**Band gap and net spin moment per atom for crystals that contain sodium**

The table below gives calculated band gap and net spin moment per atom for 11 crystals that contain sodium, obtained with PBE as implemented in CP2K. The crystal structures had been relaxed beforehand with PBEsol, not with the method used for these calculations. The column giving mean atomic mass is obtained from each formula and is not an outcome of the calculations.

\begin{tabular}{lrrr}
\hline
crystal & band gap (eV) & mean atomic mass (u) & net moment per atom (μB) \\
\hline
Na3MnPCO7 (P2\_1/m) & 2.3 & 21 & 0.4 \\
Na6MnO4 (P6\_3mc) & 0.0 & 23 & 0.5 \\
Na3MnAsCO7 (P2\_1/m) & 1.3 & 25 & 0.4 \\
KNa2VF6 (Fm-3m) & 0.0 & 25 & 0.2 \\
KNa2CrF6 (Fm-3m) & 2.2 & 25 & 0.3 \\
NaMnF4 (Cmmm) & 0.3 & 26 & 0.7 \\
NaMn4O8 (R-3m) & 0.0 & 29 & 0.8 \\
NaVS2 (R-3m) & 0.0 & 35 & 0.5 \\
NaMo2O4 (I4\_1/amd) & 0.0 & 40 & 0.0 \\
Cs2NaCoF6 (Fm-3m) & 0.0 & 46 & 0.4 \\
Na2ReCl6 (Fm-3m) & 0.8 & 49 & 0.3 \\
\hline
\end{tabular}

The values of net spin moment per atom span from 0.0 μB (NaMo2O4) up to 0.8 μB (NaMn4O8). No consistent link between net spin moment per atom and band gap is apparent in these data. Of the crystals in the table, 5 contain manganese. Their mean net spin moment per atom is 0.6 μB, whereas the others average 0.3 μB.

Band gaps calculated with PBE are usually smaller than measured ones. Not every crystal in this data set has necessarily been made. The calculations do not settle that question, and some entries are purely theoretical.